Band gap, mean nearest-neighbour distance, ionisation energy and electron affinity for single layers

The table lists 15 single layers. For each, it gives the band gap, mean nearest-neighbour distance, ionisation energy and electron affinity. The values were calculated with RPBE in SIESTA 5.4.2.

\begin{tabular}{lrrrr}
\hline
crystal & band gap (eV) & mean nearest-neighbour distance (Å) & ionisation energy (eV) & electron affinity (eV) \\
\hline
CdPb3O4 & 2.264 & 2.3043 & 3.9 & 1.6 \\
SnO & 2.917 & 2.3032 & 4.8 & 1.9 \\
SnS & 1.208 & 2.7863 & 4.4 & 3.2 \\
SnSe & 1.025 & 2.9287 & 4.2 & 3.2 \\
MoTe2 & 0.960 & 2.7799 & 4.8 & 3.8 \\
BSb & 0.423 & 2.1792 & 4.4 & 4.0 \\
BP & 0.956 & 1.8822 & 5.1 & 4.1 \\
TaReS4 & 1.069 & 2.4324 & 5.5 & 4.4 \\
CdF2 & 3.974 & 2.3141 & 8.6 & 4.6 \\
CrBr3 & 1.448 & 2.5544 & 6.2 & 4.8 \\
Bi2Sb4Te3Se6 & 0.745 & 2.9511 & 5.6 & 4.9 \\
Zr2Se3S & 0.680 & 2.6539 & 5.7 & 5.0 \\
Sn2Se3S & 0.862 & 2.7180 & 6.0 & 5.2 \\
SnSe2 & 0.857 & 2.7946 & 6.0 & 5.2 \\
CoCl2 & 0.419 & 2.4780 & 6.1 & 5.7 \\
\hline
\end{tabular}

Of all the crystals, CoCl2 reached the largest electron affinity: 5.7 eV. CdPb3O4 had the smallest electron affinity: 1.6 eV. We saw a tendency in the table. Where the electron affinity was larger, the ionisation energy was mostly higher too.

An exception appeared with Sn2Se3S. Its electron affinity of 5.2 eV exceeded the 4.6 eV of CdF2. Its ionisation energy of 6.0 eV was nonetheless lower than that of CdF2, which was 8.6 eV. Another case went against the trend. We compared SnSe2 with CrBr3. The electron affinity was larger for SnSe2 (5.2 eV against 4.8 eV). The ionisation energy of SnSe2 was lower than that of CrBr3, though (6.0 eV against 6.2 eV).